Calculated maximum atomic spin moment, change in volume per atom, density of states near the Fermi level and distance to the site's neighbours of 10 point defects in crystals that contain silicon. Method PBEsol, program unnamed.

```
crystal    crystal structure                                           defect  max. spin moment of an atom (μB)  change in volume (%)  DOS within 0.4 eV of the Fermi level (states/eV per atom)  mean distance to neighbours (Å)
Si2Ge3Sn                P3m1                       Fe-doped, cell of 24 atoms                               1.8                  -4.0                                                       0.26                            2.295
ThCr2Si2              I4/mmm                       Zr-doped, cell of 25 atoms                               1.9                  -3.0                                                       0.81                            3.141
ThPt2Si2                Immm  25% Fe, −1.2% biaxial strain in the (100) plane                               1.3                  -2.3                                                       0.61                            2.351
WMoSi4                  C2/m                                         16.7% Fe                               1.3                  -0.8                                                       0.15                            2.568
CrWSi4                  C2/m                       Mn-doped, cell of 36 atoms                               0.3                  -0.2                                                       0.20                            2.529
Fe11Si5                Pm-3m                       Mn-doped, cell of 32 atoms                               2.6                   0.1                                                       0.77                            2.393
MnFePdSi               F-43m                                         12.5% Pt                               3.1                   0.2                                                       0.48                            2.525
WSi2                  I4/mmm                                         5.56% Cr                               2.2                   0.6                                                       0.25                            2.612
HfCoNiSi2               C2/m                       Au-doped, cell of 30 atoms                               0.3                   2.4                                                       0.60                            2.393
CoSi               CsCl type                                         12.5% In                               0.1                   9.3                                                       0.77                            2.615
```

Maximum atomic spin moment and change in volume per atom show no clear relation in this table. MnFePdSi with 12.5% Pt has the largest maximum atomic spin moment (3.1 μB), and CoSi with 12.5% In has the smallest maximum atomic spin moment (0.1 μB).